We calculated the formation energy, volume per atom and density of 17 crystals of space group I4/mmm that contain silver with SevenNet-0, using SevenNet, and collect the results here.

| crystal | formation energy (eV/atom) | volume per atom (Å³) | density (g/cm³) |
|---|---|---|---|
| NiCu2Ag | 0.1403 | 13.08 | 9.3 |
| Ag5Hg4 | 0.0581 | 20.44 | 12.1 |
| In3Ag | 0.0446 | 24.59 | 7.6 |
| In2Cd5Ag | 0.0244 | 23.04 | 8.1 |
| CuAgSn | −0.0008 | 18.98 | 8.5 |
| In2Ag | −0.0232 | 23.14 | 8.1 |
| Ag5Au4 | −0.0488 | 18.07 | 13.6 |
| AgTe2Se | −0.0527 | 26.87 | 6.8 |
| MnAl4Ag | −0.0620 | 17.04 | 4.4 |
| Zr2Ag | −0.1037 | 21.65 | 7.4 |
| Mg2Ag | −0.1630 | 19.84 | 4.4 |
| LiAgS | −0.6869 | 23.30 | 3.5 |
| RbAgO | −0.8018 | 25.86 | 4.5 |
| CsAgO | −0.8030 | 28.55 | 5.0 |
| KAgO | −0.8401 | 23.18 | 3.9 |
| NaAgO | −0.8446 | 17.95 | 4.5 |
| LiAgO | −1.0355 | 13.90 | 5.2 |

If you sort the crystals by density, the formation energy mostly increases along with it, though a few crystals break the pattern. The trend does not hold for LiAgO and LiAgS. With 5.2 g/cm³ against 3.5 g/cm³, LiAgO has the higher density, and still its formation energy, at −1.0355 eV/atom, is lower than that of LiAgS, at −0.6869 eV/atom.